**The maximum zone-centre phonon frequency without LO shift, formation energy and band gap of crystals that contain oxygen**

Calculations with r2SCAN in the unnamed code provide the maximum zone-centre phonon frequency without LO shift, formation energy and band gap of the 10 crystals that contain oxygen gathered in the table below.

```
crystal,structure,"max. phonon at Γ, no LO shift (cm⁻¹)",formation energy (eV/atom),band gap (eV)
LiAgO,half-Heusler,253,-0.72,0.00
IrO2,rutile,754,-0.95,0.00
InMoO4,Cmmm,799,-1.96,0.67
Bi2SeO2,I4/mmm,434,-1.05,0.83
Mg3ZnSn2O8,R-3m,721,-2.26,1.92
HfTiO4,P-4m2,702,-3.43,2.81
Ca2CdO3,P-3m1,506,-2.58,3.01
CsLaZr2O6,Amm2,722,-3.43,3.53
BaCaZr2O6,Fm-3m,844,-3.49,3.81
MgWO4,I4_1/amd,998,-2.52,4.96
```

The formation energy broadly moves against the band gap, so that crystals whose band gap is larger tend to have a formation energy that is lower. A departure from this tendency is seen for MgWO4 and HfTiO4. Of the two, MgWO4 has the larger band gap, 4.96 eV compared with 2.81 eV, whereas its formation energy, −2.52 eV/atom, is higher than the −3.43 eV/atom of HfTiO4.